A table of point defects in crystals that contain germanium and their distance to the site's neighbours and change in volume per atom

Below are calculated distance to the site's neighbours and change in volume per atom for 7 point defects in crystals that contain germanium. The calculations used PET-OMAD-S and ran in UPET.

| crystal | crystal structure | defect | mean distance to neighbours (Å) | change in volume (%) |
|---|---|---|---|---|
| Cu3Ge | P-6m2 | In-doped, cell of 36 atoms | 2.71 | 1.422 |
| W3Si5Ge | Fmm2 | As-doped, cell of 27 atoms | 2.66 | 0.745 |
| Ge5Sn3 | Pmc2_1 | 10% As | 2.59 | 1.206 |
| NiRuGe2 | Pmn2_1 | Ir-doped, cell of 32 atoms | 2.49 | 0.260 |
| Ti4Co7Ge6 | Im-3m | Ga-doped, cell of 34 atoms | 2.41 | 0.033 |
| Si2GeC | R3m | 7.14% Al, +0.5% biaxial strain in the (0001) plane | 2.18 | 0.512 |
| Si4GeC3 | P-43m | 25% Ga | 2.13 | 2.283 |

There is no obvious pattern between the change in volume per atom and the distance to the site's neighbours in these data. In-doped Cu3Ge has the largest distance to the site's neighbours in the table, at 2.71 Å. Si4GeC3 with 25% Ga has the smallest, at 2.13 Å.